# Crystals that contain tungsten and their Fermi velocity and elastic constant C13

For 13 crystals that contain tungsten, the table gives the Fermi velocity and elastic constant C13. The calculations used PBE as implemented in the unnamed code.

| crystal | mean Fermi velocity (×10⁵ m/s) | C13 (GPa) |
|---|---|---|
| TiWSi2 (P-6m2) | 4.4 | 148 |
| TaW3 (R-3m) | 7.5 | 201 |
| WMoN2 (P3m1) | 3.5 | 232 |
| TaAlWC (R3m) | 3.8 | 131 |
| AlCo2W (P4/mmm) | 3.9 | 155 |
| WN (wurtzite) | 3.9 | 239 |
| HfWC2 (P4/mmm) | 7.6 | 113 |
| HfAlWC (R3m) | 3.9 | 105 |
| TiWC2 (P4/mmm) | 6.9 | 114 |
| WSiGe (I4mm) | 4.7 | 92 |
| TaWC2 (P4/mmm) | 8.3 | 159 |
| WN (WC type) | 7.0 | 259 |
| HfWSi2 (P-6m2) | 4.3 | 157 |

Of all entries, WN (WC type) has the highest elastic constant C13 (259 GPa). WSiGe has the lowest (92 GPa). Across the table, the Fermi velocity does not predict the elastic constant C13 in any clear way. Averaged over the 3 crystals that contain nitrogen, the elastic constant C13 is 243 GPa. The other crystals average 138 GPa. Although TiWC2 and WN (WC type) have similar Fermi velocities, 6.9 ×10⁵ m/s and 7.0 ×10⁵ m/s, their elastic constants C13 of 114 GPa and 259 GPa are clearly different.